Calculated band gap and effective electron mass of crystals that contain gallium

For 8 crystals that contain gallium, the band gap and effective electron mass come from calculations with WC in GPAW. The table collects them. The crystal structures were relaxed beforehand with another method, PBEsol.

```
crystal            band gap (eV)  electron mass (mₑ)
Ba2TaGaO6 (Fm-3m)            3.9               1.083
AlGaS3 (Cm)                  1.3               0.590
Al2GaSbP2 (I-4m2)            0.9               0.354
LuAlGa2O6 (R3)               3.1               0.315
ScGaIn2O6 (R3)               2.4               0.279
AlGaInP3 (P3m1)              1.1               0.116
GaIn2P3 (I-4m2)              0.8               0.066
Ga2InAs2P (I-4m2)            0.4               0.029
```

Crystals with a larger band gap mostly have a larger effective electron mass as well. Compare LuAlGa2O6 with AlGaS3. The band gap is 3.1 eV for LuAlGa2O6 and 1.3 eV for AlGaS3. The effective electron mass is 0.315 mₑ for LuAlGa2O6 and 0.590 mₑ for AlGaS3, so it is smaller for the crystal with the larger band gap. ScGaIn2O6 and Al2GaSbP2 also break the trend. ScGaIn2O6 has the larger band gap (2.4 eV against 0.9 eV), but its effective electron mass is smaller (0.279 mₑ against 0.354 mₑ). At the top of the range in band gap is Ba2TaGaO6, with 3.9 eV. At the bottom is Ga2InAs2P, with 0.4 eV. The 3 crystals that contain oxygen have a mean band gap of 3.1 eV. The others have a mean of 0.9 eV. Measured band gaps are usually larger than those calculated with WC.